### A comparison of lattice parameter a and density across crystals of space group P-62m that contain silicon

The following table lists 11 crystals of space group P-62m that contain silicon together with their lattice parameter a and density, values that were obtained from PBEsol calculations carried out in GPAW.

```
crystal     a (Å)  density (g/cm³)
Pt6SiGe2   6.6098           16.617
HfRhSi     6.4401           11.072
Pd6SiGe2   6.5899           10.356
Ni6SiGe2   6.4076            8.555
Zr3Pd4Si2  6.7557            8.414
Ta3V7Si6   7.2317            8.060
Ni6Si2B    6.0818            7.730
NbCrSi     6.5875            6.990
TiNiSi     6.0435            5.810
YZnSi      6.9026            5.452
LiYSi      6.9385            3.521
```

Of all the crystals listed, Ta3V7Si6 shows the largest lattice parameter a (7.2317 Å), while the smallest lattice parameter a belongs to TiNiSi (6.0435 Å). No clear relation between the density and the lattice parameter a emerges from these results. The mean lattice parameter a is 6.1776 Å among the 3 crystals that contain nickel and 6.7570 Å among those that do not. The series Ni6SiGe2 6.4076 Å, Pd6SiGe2 6.5899 Å, Pt6SiGe2 6.6098 Å replaces one element by its heavier counterparts in the same group, and with each replacement the lattice parameter a increases.